**Computed effective hole mass and effective electron mass of selected crystals that contain magnesium**

The table lists the effective hole mass and effective electron mass of 11 crystals that contain magnesium, as calculated at the r2SCAN+rVV10 level with the unnamed plane-wave code. The mean atomic mass is not a result of the calculations but follows directly from the chemical formula.

| crystal | structure | hole mass (mₑ) | electron mass (mₑ) | mean atomic mass (u) |
|---|---|---|---|---|
| Mg2CdHg2Te5 | C222_1 | 0.2 | 0.10 | 120.0 |
| Mg2Cd4Se5S | P3m1 | 0.4 | 0.16 | 77.1 |
| Mg2Zn3CdSe3S3 | P31m | 0.5 | 0.19 | 57.5 |
| MgZnCd2S2O2 | Amm2 | 0.5 | 0.20 | 51.3 |
| MgS | wurtzite | 0.7 | 0.27 | 28.2 |
| Mg4ZnCd2O7 | Cm | 1.3 | 0.28 | 35.7 |
| MgSnSe2 | P4/nmm | 0.9 | 0.49 | 75.2 |
| MgSnO2 | P4/nmm | 0.9 | 0.51 | 43.8 |
| MgSnS2 | P4/nmm | 1.2 | 0.59 | 51.8 |
| MgHfGe2O5 | P3m1 | 4.3 | 0.67 | 47.6 |
| MgMnS2 | P-4m2 | 1.6 | 1.37 | 35.8 |

A tendency is observed for the effective hole mass to be larger where the effective electron mass is larger. Not every pair fits. For MgSnO2 the effective electron mass is 0.51 mₑ and the effective hole mass is 0.9 mₑ. For Mg4ZnCd2O7 they are 0.28 mₑ and 1.3 mₑ. The effective hole mass of MgSnO2 is smaller, although its effective electron mass is larger. The largest effective hole mass in the table is found for MgHfGe2O5 (4.3 mₑ), and the smallest for Mg2CdHg2Te5 (0.2 mₑ).